**Films with (110) faces: electron affinity, band gap and ionisation energy**

Below are HSEsol results for 14 films with (110) faces. The calculations were run in VASP and give the electron affinity, band gap and ionisation energy of each crystal. The atomic positions and cell shapes were taken from a prior PBEsol relaxation.

```
crystal,crystal structure,film,electron affinity (eV),band gap (eV),ionisation energy (eV)
CaCl2(110),fluorite,4.7 Å,1.60,5.96,7.56
SiO2(110),I-42d,5.3 Å,2.87,5.94,8.81
NaI(110),rock salt,9.0 Å,2.19,4.25,6.44
ScAlN2(110),P4/mmm,8.6 Å,1.77,2.55,4.32
LaTaN2O(110),Fmmm,11.2 Å,3.28,2.11,5.39
SrTe(110),rock salt,11.7 Å,2.49,2.07,4.56
SiGe(110),zinc blende,"9.8 Å, H-capped",3.30,1.65,4.95
In2AsP(110),–,"9 Å, P at the surface",4.01,1.54,5.55
Sc2Ga3N5(110),–,"8 Å, Sc at the surface",1.96,1.53,3.49
GaAs(110),zinc blende,12.1 Å,3.90,1.49,5.38
AlSb(110),zinc blende,13.1 Å,4.12,1.20,5.33
ZnSnSb2(110),I-42d,4.4 Å,4.24,0.99,5.22
ScInN2(110),–,"9 Å, Sc at the surface",3.44,0.85,4.29
YScIn2N4(110),–,"9 Å, Y at the surface",3.09,0.65,3.74
```

Crystals with a larger band gap tend to have a smaller electron affinity. The trend is not strict. In2AsP(110) and YScIn2N4(110) run against this trend. In2AsP(110) has the larger band gap (1.54 eV against 0.65 eV). Yet its electron affinity is larger, at 4.01 eV against 3.09 eV. Another exception is found for LaTaN2O(110) and Sc2Ga3N5(110). The band gap of LaTaN2O(110) is larger, at 2.11 eV compared with 1.53 eV for Sc2Ga3N5(110). Yet the electron affinity of LaTaN2O(110) is larger, at 3.28 eV compared with 1.96 eV. The band gap of CaCl2(110) (5.96 eV) is close to that of SiO2(110) (5.94 eV). The electron affinity, however, is 1.60 eV for CaCl2(110) and 2.87 eV for SiO2(110).